Using Quantum ESPRESSO, AM05 calculations were carried out for 12 crystals of two elements. The table holds their calculated mean nearest-neighbour distances. Mean atomic masses were taken from the chemical formulas, not from the calculations.

```
crystal   structure  mean atomic mass (u)  mean nearest-neighbour distance (Å)
Si3N4        P6_3/m                  20.0                                 1.74
NaF       rock salt                  21.0                                 2.35
GeO2         rutile                  34.9                                 1.89
TiSi           Pnma                  38.0                                 2.47
Si5Sn         P-3m1                  43.2                                 2.40
WO3       ReO3 type                  58.0                                 1.91
Zr2C      CdI2 type                  64.8                                 2.28
NiAg3    Cu3Au type                  95.6                                 2.77
PdRh           R-3m                 104.7                                 2.70
PtO        P4_2/mmc                 105.5                                 2.04
AlPt           R-3m                 111.0                                 2.62
InSb       wurtzite                 118.3                                 2.83
```

A larger mean nearest-neighbour distance tended to go with a higher mean atomic mass. An exception appeared between TiSi and PtO. The mean nearest-neighbour distance was 2.47 Å for TiSi and 2.04 Å for PtO, but the mean atomic mass was 38.0 u and 105.5 u, so the mean atomic mass of TiSi was lower. The mean nearest-neighbour distance was largest for InSb, with 2.83 Å, and smallest for Si3N4, with 1.74 Å.